### Table of density, mean nearest-neighbour distance and c-axis lattice thermal conductivity at 300 K for crystals of space group P-4m2

The following 6 crystals of space group P-4m2 were calculated with r2SCAN in the unnamed plane-wave code, and the table gives their density, mean nearest-neighbour distance and c-axis lattice thermal conductivity at 300 K.

```json
[
  {"crystal": "GaAlAs2", "density (g/cm³)": 4.5, "mean nearest-neighbour distance (Å)": 2.456, "c-axis lattice thermal conductivity at 300 K (W/(m K))": 40.9},
  {"crystal": "AlGaIn2As4", "density (g/cm³)": 5.1, "mean nearest-neighbour distance (Å)": 2.515, "c-axis lattice thermal conductivity at 300 K (W/(m K))": 16.3},
  {"crystal": "ZnSnSb2", "density (g/cm³)": 5.6, "mean nearest-neighbour distance (Å)": 2.691, "c-axis lattice thermal conductivity at 300 K (W/(m K))": 13.9},
  {"crystal": "CdZnS2", "density (g/cm³)": 4.5, "mean nearest-neighbour distance (Å)": 2.398, "c-axis lattice thermal conductivity at 300 K (W/(m K))": 13.2},
  {"crystal": "InCuTe2", "density (g/cm³)": 5.9, "mean nearest-neighbour distance (Å)": 2.649, "c-axis lattice thermal conductivity at 300 K (W/(m K))": 7.3},
  {"crystal": "Cd2TeS", "density (g/cm³)": 5.3, "mean nearest-neighbour distance (Å)": 2.643, "c-axis lattice thermal conductivity at 300 K (W/(m K))": 4.3}
]
```

A higher density mostly goes with a larger mean nearest-neighbour distance in this set. A counterexample is InCuTe2 against ZnSnSb2: its density is higher (5.9 g/cm³ against 5.6 g/cm³), but its mean nearest-neighbour distance of 2.649 Å is smaller than the 2.691 Å of ZnSnSb2.